The table lists lattice parameter a, formation energy and density for 10 crystals of space group P3m1 that contain nitrogen. All values were calculated with PBEsol in CP2K.

```
crystal     a (Å)  formation energy (eV/atom)  density (g/cm³)
GaIn2N3     3.432                       -0.12              6.6
In3SbPN     4.053                        0.16              5.7
Hf2MoCN2    3.175                       -1.33             12.2
ZrPbSbN     3.486                       -0.59              7.6
CdGeSbN     3.932                        0.28              6.0
ZnSnN2      3.421                        0.10              6.3
Ti2MoCN2    3.007                       -1.25              6.6
Nb2CN       3.267                       -0.40              6.5
ZrTi3Nb2N6  3.060                       -1.72              6.8
Zr2MoCN2    3.208                       -1.24              7.7
```

The formation energy and the lattice parameter a tend to rise together. Crystals with a higher formation energy mostly have a larger lattice parameter a. The trend fails for ZnSnN2 and ZrPbSbN. By formation energy, ZnSnN2 is ahead: 0.10 eV/atom against -0.59 eV/atom. By lattice parameter a, the result is smaller for ZnSnN2: 3.421 Å against 3.486 Å.